The table lists formation energy and mean nearest-neighbour distance for 14 crystals of space group C2/m that contain carbon, all calculated at the r2SCAN level with GPAW.

| crystal | formation energy (eV/atom) | mean nearest-neighbour distance (Å) |
|---|---|---|
| WCS | 0.267 | 2.0686 |
| Cr2Al2C3 | 0.157 | 1.9645 |
| Cr6C5 | 0.088 | 1.8798 |
| W6C5 | 0.080 | 2.1444 |
| Ta2MoC3 | -0.459 | 2.1944 |
| Ta2VMoC4 | -0.475 | 2.1633 |
| Ti2Cr2C3 | -0.550 | 1.9882 |
| Ta6C5 | -0.757 | 2.1531 |
| ZrTi2MoC4 | -0.770 | 2.1780 |
| Ti4Ta3VC8 | -0.898 | 2.1685 |
| Hf2TaNb2C5 | -0.904 | 2.2516 |
| Hf2TaNbC4 | -0.960 | 2.2575 |
| Hf5NbC6 | -1.080 | 2.2897 |
| Hf6C5 | -1.086 | 2.2452 |

Sorting by mean nearest-neighbour distance puts the crystals roughly, but not strictly, in order of falling formation energy. Compare Ta2MoC3 with Ta6C5. The mean nearest-neighbour distance of Ta2MoC3 is 2.1944 Å, that of Ta6C5 2.1531 Å, and yet the formation energy of Ta2MoC3 (-0.459 eV/atom) is higher than that of Ta6C5 (-0.757 eV/atom).

Likewise for WCS against Cr6C5: the mean nearest-neighbour distance of WCS is larger, 2.0686 Å against 1.8798 Å, yet its formation energy is higher, 0.267 eV/atom against 0.088 eV/atom. Compare W6C5 and Ta6C5. Their mean nearest-neighbour distances almost match (2.1444 Å, 2.1531 Å), while their formation energies differ clearly (0.080 eV/atom, -0.757 eV/atom). The mean nearest-neighbour distance ranges from 1.8798 Å for Cr6C5 to 2.2897 Å for Hf5NbC6. These calculations say nothing about whether every crystal here can be made. Several may exist only on paper.